### Crystals that contain hafnium: maximum zone-centre phonon frequency without LO shift and volume per atom

Here are 15 crystals that contain hafnium. We calculated their maximum zone-centre phonon frequency without LO shift and volume per atom with PET-MAD-S 1.6+D3(BJ), using UPET 0.3.1.

| crystal | structure | max. phonon at Γ, no LO shift (cm⁻¹) | volume per atom (Å³) |
|---|---|---|---|
| Zr3HfO8 | Pmm2 | 703.07 | 11.143 |
| Ba2HfTiO6 | P4/mmm | 701.43 | 13.569 |
| ZrHf3Te3Se5 | Pm | 240.99 | 27.094 |
| HfSnO4 | Cmmm | 786.00 | 12.248 |
| Hf3Se2S4 | P-3m1 | 317.58 | 23.285 |
| HfPtSe4 | P2/m | 224.64 | 23.130 |
| Hf4PtSe2S8 | Cm | 330.03 | 22.358 |
| HfGeSeS3 | P3m1 | 388.86 | 21.759 |
| ZrHf3O8 | P-42m | 733.69 | 11.067 |
| LiHfAlPd | F-43m | 412.56 | 15.369 |
| Ba2HfPbO6 | P4/mmm | 709.33 | 15.061 |
| HfO2 | P4_2/nmc | 689.74 | 11.023 |
| HfSn3SeS7 | P3m1 | 370.13 | 23.257 |
| ZrHfF8 | C222 | 569.96 | 12.033 |
| ZrHfF8 | P2 | 569.86 | 12.044 |

- The volume per atom runs from 11.023 Å³ for HfO2 up to 27.094 Å³ for ZrHf3Te3Se5.
- Put the maximum zone-centre phonon frequency without LO shift next to the volume per atom. Mostly, when one goes up, the other goes down.
- Here's an exception. The maximum zone-centre phonon frequency without LO shift of HfSnO4, 786.00 cm⁻¹, is higher than the 689.74 cm⁻¹ of HfO2. Even so, the volume per atom of HfSnO4 is larger: 12.248 Å³, where HfO2 has 11.023 Å³.
- Same thing with Ba2HfPbO6 and ZrHfF8 (C222). Look at maximum zone-centre phonon frequency without LO shift first. Ba2HfPbO6 is at 709.33 cm⁻¹ and ZrHfF8 (C222) is at 569.96 cm⁻¹, so Ba2HfPbO6 has the higher maximum zone-centre phonon frequency without LO shift. Now volume per atom. Ba2HfPbO6 is at 15.061 Å³ and ZrHfF8 (C222) is at 12.033 Å³. So the volume per atom of Ba2HfPbO6 is larger.
- Average the volume per atom over the 6 crystals that contain selenium. You get 23.480 Å³. Over the rest, 12.617 Å³.

Calculations like these do not show if all these crystals can be made. Some of them exist only on paper.